**Elastic constant C11 and Debye temperature of selected crystals that contain oxygen**

The elastic constant C11 and Debye temperature of 12 crystals that contain oxygen were determined by N12 calculations in VASP 6.6.1 and are presented below.

```
crystal             structure  C11 (GPa)  elastic Debye temperature (K)
BaO                 rock salt        125                          297.3
PbO                 rock salt        167                          244.2
SrO                 rock salt        177                          438.6
Rb2KNb3O9                P3m1        202                          343.4
Rb2KTaNb2O9              P3m1        218                          317.6
BaTiO3                    R3m        249                          405.8
BaGeO3       cubic perovskite        260                          577.8
BaSrTi2O6                 R3m        270                          451.7
Mg2ZnCdO4                R-3m        278                          560.1
BaSiO3       cubic perovskite        289                          676.4
BaTiO3       cubic perovskite        311                          611.9
MgSiO3                    R3c        496                         1009.6
```

The elastic constant C11 generally follows the Debye temperature, being higher in crystals whose Debye temperature is higher. This tendency is not without exceptions. Although SrO has the higher Debye temperature (438.6 K against 317.6 K for Rb2KTaNb2O9), its elastic constant C11 of 177 GPa is lower than that of Rb2KTaNb2O9, 218 GPa.